**Table of Fermi velocity, volume per atom, density and density of states near the Fermi level for crystals of two elements**

The Fermi velocity, volume per atom, density and density of states near the Fermi level of 8 crystals of two elements are listed below. They were computed with Quantum ESPRESSO 7.5, using WC.

| crystal | structure | mean Fermi velocity (×10⁵ m/s) | volume per atom (Å³) | density (g/cm³) | DOS within 0.2 eV of the Fermi level (states/eV per atom) |
|---|---|---|---|---|---|
| FeN | rock salt | 2.748 | 7.9 | 7.317 | 1.23 |
| NbRu | P4/mmm | 4.641 | 15.6 | 10.351 | 1.18 |
| CuPt | P4/mmm | 3.954 | 13.3 | 16.143 | 0.91 |
| FeN | zinc blende | 3.728 | 9.1 | 6.343 | 0.64 |
| Al2Co | antifluorite | 5.677 | 14.7 | 4.256 | 0.63 |
| ZnIn2 | fluorite | 13.399 | 23.0 | 7.103 | 0.36 |
| InPd | CsCl type | 9.812 | 17.3 | 10.647 | 0.36 |
| ZrOs | CsCl type | 9.333 | 17.2 | 13.575 | 0.21 |

The density of CuPt is 16.143 g/cm³, the highest in the table. The density of Al2Co is 4.256 g/cm³, the lowest. Knowing the volume per atom of a crystal here says little about its density. Mean atomic mass over volume per atom gives the density. The mass is taken in u and the volume in Å³. A factor of 1.6605 then yields g/cm³.